Results for crystals of space group P3m1 that contain sulfur: band gaps

Calculated with WC in FLEUR, the band gaps of 12 crystals of space group P3m1 that contain sulfur are collected in the table below. All calculations start from structures relaxed with r2SCAN. Mean atomic masses in the table follow from the formulas and are not results of the calculations.

```
crystal     band gap (eV)  mean atomic mass (u)
ZnPb3Se2S2          0.996                113.63
Zn3HgTe2S2          0.000                 89.51
Cd5HgS6             0.539                 79.58
ZnCd3Se2S2          0.539                 78.08
Zn3HgSeS3           0.699                 71.49
Mg3HgSe2S2          1.053                 61.95
CdZnS2              1.164                 60.48
Zn2SeS              1.311                 60.45
Zn3SeS2             1.302                 56.54
AlAgS2              1.660                 49.74
MgZn3SeS3           1.535                 49.45
Mg2SeS              2.720                 39.91
```

Band gap and mean atomic mass tend to move in opposite directions here: a higher mean atomic mass mostly comes with a smaller band gap. ZnPb3Se2S2 and ZnCd3Se2S2 go against this tendency. The mean atomic mass of ZnPb3Se2S2 is higher (113.63 u against 78.08 u), but its band gap is larger (0.996 eV against 0.539 eV). Band gap averages 1.769 eV among the 3 crystals that contain magnesium and 0.912 eV among the others.